# Computed effective hole mass and Young's modulus in crystals that contain bismuth

This table gives calculated values of the effective hole mass and Young's modulus for 10 crystals that contain bismuth. The calculations used PBE as implemented in the unnamed plane-wave code.

| crystal | structure | hole mass (mₑ) | Young's modulus (GPa) |
|---|---|---|---|
| Ba6BiSbN2 | P-6m2 | 0.207 | 27.61 |
| Li6BiAs | P4/mmm | 0.269 | 61.64 |
| Ca4BiAsO | I4mm | 0.260 | 80.53 |
| AlGaBi2O6 | R3 | 1.849 | 126.23 |
| Ca4BiSbO | I4mm | 0.225 | 71.68 |
| Li2NbBiO6 | R-3 | 2.231 | 185.11 |
| Ba2Cd2BiAsF2 | P2_1/m | 0.274 | 49.29 |
| Li2NbBiO6 | R3 | 2.191 | 53.06 |
| Sc2AlBiO6 | R3 | 3.070 | 169.54 |
| ScAlBi2O6 | P-6m2 | 1.443 | 123.96 |

Among these crystals, the Young's modulus is highest for Li2NbBiO6 (R-3) and lowest for Ba6BiSbN2, at 185.11 GPa and 27.61 GPa respectively. On the whole, the effective hole mass and the Young's modulus rise together: where the effective hole mass is larger, the Young's modulus is mostly higher too.

Ba2Cd2BiAsF2 and Ca4BiSbO go against this tendency. The effective hole mass of Ba2Cd2BiAsF2 is larger (0.274 mₑ against 0.225 mₑ), while its Young's modulus is lower: 49.29 GPa against 71.68 GPa. Of the crystals listed, 7 contain oxygen. Their mean Young's modulus is 115.73 GPa, while that of the others is 46.18 GPa. With 2.231 mₑ and 2.191 mₑ, Li2NbBiO6 (R-3) and Li2NbBiO6 (R3) are nearly matched in effective hole mass. In Young's modulus, however, they differ clearly: 185.11 GPa for Li2NbBiO6 (R-3) and 53.06 GPa for Li2NbBiO6 (R3).